### Zinc vacancies in crystals that contain oxygen and their maximum shift of a host atom and outward shift of the neighbours

This table presents the maximum shift of a host atom and outward shift of the neighbours of 13 zinc vacancies in crystals that contain oxygen. The values were computed with PBE using VASP 6.6.1.

\begin{tabular}{lrrrr}
\hline
crystal & crystal structure & defect & max. shift of a host atom (Å) & mean outward shift of neighbours (Å) \\
\hline
Zn2Ni3O8 & P6\_3mc & Zn vacancy (6-fold site), cell of 25 atoms & 0.09 & 0.075 \\
Mg4ZnO5 & R-3m & Zn vacancy, cell of 39 atoms & 0.09 & 0.081 \\
ZnGa2O4 & spinel & Zn vacancy, cell of 27 atoms & 0.13 & 0.121 \\
MgZnGe2O6 & Pmc2\_1 & Zn vacancy, cell of 39 atoms & 0.20 & 0.126 \\
Mg2ZnCdO4 & P4mm & Zn vacancy, cell of 31 atoms & 0.20 & 0.173 \\
Zn3CdO4 & P3m1 & Zn vacancy (site 1 of 3), cell of 31 atoms & 0.22 & 0.194 \\
Zn5CdO6 & Pmm2 & Zn vacancy (site 2 of 3), cell of 23 atoms & 0.26 & 0.201 \\
ZnO & zinc blende & Zn vacancy, cell of 31 atoms & 0.21 & 0.208 \\
MgZn3O4 & Pmm2 & Zn vacancy (site 2 of 2), cell of 31 atoms & 0.22 & 0.211 \\
Mg2Zn3O5 & R3m & Zn vacancy (site 1 of 3), cell of 29 atoms & 0.27 & 0.245 \\
Mg3ZnO4 & P-42m & Zn vacancy, −1\% biaxial strain in the (001) plane, cell of 31 atoms & 0.27 & 0.272 \\
MgZn4CdO6 & P3m1 & Zn vacancy (site 3 of 4), cell of 35 atoms & 0.38 & 0.335 \\
ZnCdO2 & Cm & Zn vacancy (site 3 of 3), cell of 35 atoms & 0.98 & 0.457 \\
\hline
\end{tabular}

As a rule, those crystals whose maximum shift of a host atom is larger also have an outward shift of the neighbours that is larger. Not every crystal fits. The Zn vacancy in Zn3CdO4 has a larger maximum shift of a host atom than the Zn vacancy in ZnO (0.22 Å against 0.21 Å), but a smaller outward shift of the neighbours (0.194 Å against 0.208 Å).